# Calculated density, Fermi velocity and volume per atom for crystals of three elements

9 crystals of three elements were calculated with LDA in GPAW 26.7.0. The table gives their density, Fermi velocity and volume per atom. With LDA, volumes are usually a little too small, so the densities here are likely slightly high.

| crystal | structure | density (g/cm³) | mean Fermi velocity (×10⁵ m/s) | volume per atom (Å³) |
|---|---|---|---|---|
| ZrVC2 | P4/mmm | 6.5 | 4.10 | 10.569 |
| Co2NiRh | Pmm2 | 10.5 | 2.69 | 11.050 |
| NbSiC2 | P-4m2 | 5.0 | 3.56 | 11.969 |
| TiNiCu | I4mm | 7.8 | 3.57 | 12.050 |
| ZrTiGe2 | Amm2 | 7.1 | 3.58 | 16.642 |
| ZnPtGe2 | P-3m1 | 9.9 | 7.95 | 17.053 |
| GaSiGe2 | P2 | 5.9 | 10.59 | 17.106 |
| CdHgS2 | R-3m | 8.1 | 4.33 | 19.427 |
| CdSiBi2 | P3m1 | 7.2 | 4.34 | 32.289 |

The Fermi velocity ranges from 2.69 ×10⁵ m/s for Co2NiRh to 10.59 ×10⁵ m/s for GaSiGe2. Crystals with a larger volume per atom mostly have a higher Fermi velocity as well. Compare NbSiC2 with ZrVC2: volume per atom 11.969 Å³ and 10.569 Å³, Fermi velocity 3.56 ×10⁵ m/s and 4.10 ×10⁵ m/s. Here the larger volume per atom comes with the lower Fermi velocity.